To get a feel for how such data can be read, we start from a table of 9 films with (100) faces. Their mean nearest-neighbour distance and surface energy were calculated with MACE-MPA-0 in MACE.

```
crystal        crystal structure    film  mean nearest-neighbour distance (Å)  surface energy (J/m²)
Al3InAs4(100)             I4/mmm  10.7 Å                                 2.62                  0.244
NaCuSe(100)               P4/nmm  10.1 Å                                 2.61                  0.381
In5AsP4(100)                Imm2   4.2 Å                                 2.52                  0.464
Al2AsP(100)               Pmn2_1   3.9 Å                                 2.34                  0.671
NiAs2(100)                  Pnnm   7.0 Å                                 2.30                  1.159
LaSbO4(100)                 Pbcn   8.1 Å                                 2.04                  1.245
WAs2(100)                   C2/m  11.9 Å                                 2.58                  1.266
NiPdSiGe(100)             Pmn2_1   6.7 Å                                 2.35                  1.311
ZnGeN2(100)               Pna2_1  13.8 Å                                 1.89                  1.506
```

If we sort the table by mean nearest-neighbour distance, Al3InAs4(100) comes out on top with 2.62 Å, and ZnGeN2(100) sits at the bottom with 1.89 Å. As a rule of thumb for this table, a larger mean nearest-neighbour distance mostly comes with a lower surface energy, even if not every pair of crystals follows it.

We should not expect the rule to hold for every pair. For WAs2(100) and Al2AsP(100), the mean nearest-neighbour distance values are 2.58 Å and 2.34 Å, so WAs2(100) has the larger one, but the surface energy values are 1.266 J/m² and 0.671 J/m², and the surface energy of WAs2(100) is higher. Al2AsP(100) and NiPdSiGe(100) are close in mean nearest-neighbour distance, at 2.34 Å and 2.35 Å, but they differ clearly in surface energy, which is 0.671 J/m² for Al2AsP(100) and 1.311 J/m² for NiPdSiGe(100).